# Films with (11-20) faces: surface energy and mean nearest-neighbour distance

Each row gives one of 9 films with (11-20) faces. The columns hold the surface energy and mean nearest-neighbour distance, as calculated with MACE-MPA-0 in MACE.

```
crystal           crystal structure    film  surface energy (J/m²)  mean nearest-neighbour distance (Å)
CsRbI2(11-20)                  R-3m   5.4 Å                   0.15                               3.6164
Bi(11-20)                      R-3m   4.6 Å                   0.24                               3.0811
BaCaGa4P4(11-20)              P-3m1   5.9 Å                   0.67                               2.4817
Al3AsP2(11-20)                 P3m1   7.9 Å                   0.75                               2.3509
GaBSb2(11-20)                   R3m   6.1 Å                   0.25                               2.2735
InBiO3(11-20)                   R3c  11.7 Å                   0.85                               2.1597
In2CO(11-20)                   P3m1   5.6 Å                   0.92                               2.1397
Si2GeC(11-20)                   R3m   7.0 Å                   1.03                               2.0063
NbSi2C3(11-20)                 P3m1   6.3 Å                   2.00                               1.8778
```

Crystals with a larger mean nearest-neighbour distance mostly have a lower surface energy. The tendency has exceptions. BaCaGa4P4(11-20) and GaBSb2(11-20) do not fit the tendency. The mean nearest-neighbour distance is 2.4817 Å for BaCaGa4P4(11-20) and 2.2735 Å for GaBSb2(11-20). The surface energy is 0.67 J/m² for BaCaGa4P4(11-20) and 0.25 J/m² for GaBSb2(11-20), so the surface energy of BaCaGa4P4(11-20) is higher.